The values below were calculated, not measured. They cover mean nearest-neighbour distance and minimum direct gap for 6 films with (100) faces and were obtained with PBEsol in VASP 6.6.1.

| crystal | crystal structure | film | mean nearest-neighbour distance (Å) | minimum direct gap (eV) |
|---|---|---|---|---|
| ZrO2(100) | P4_2/nmc | 8.9 Å | 2.0563 | 3.1 |
| K2HgO2(100) | I4/mmm | 3.9 Å | 2.1807 | 1.9 |
| LaCuTeO(100) | P4/nmm | 10.3 Å | 2.4150 | 1.1 |
| AlIn2SbP2(100) | Imm2 | 10.5 Å | 2.4979 | 0.9 |
| GaInTeS(100) | Pmn2_1 | 4.1 Å | 2.5683 | 0.9 |
| KCdSb(100) | P4/nmm | 7.2 Å | 3.0595 | 0.3 |

On the whole, a larger mean nearest-neighbour distance went with a smaller minimum direct gap in this table. The largest mean nearest-neighbour distance was found for KCdSb(100), at 3.0595 Å. The smallest mean nearest-neighbour distance was that of ZrO2(100), at 2.0563 Å.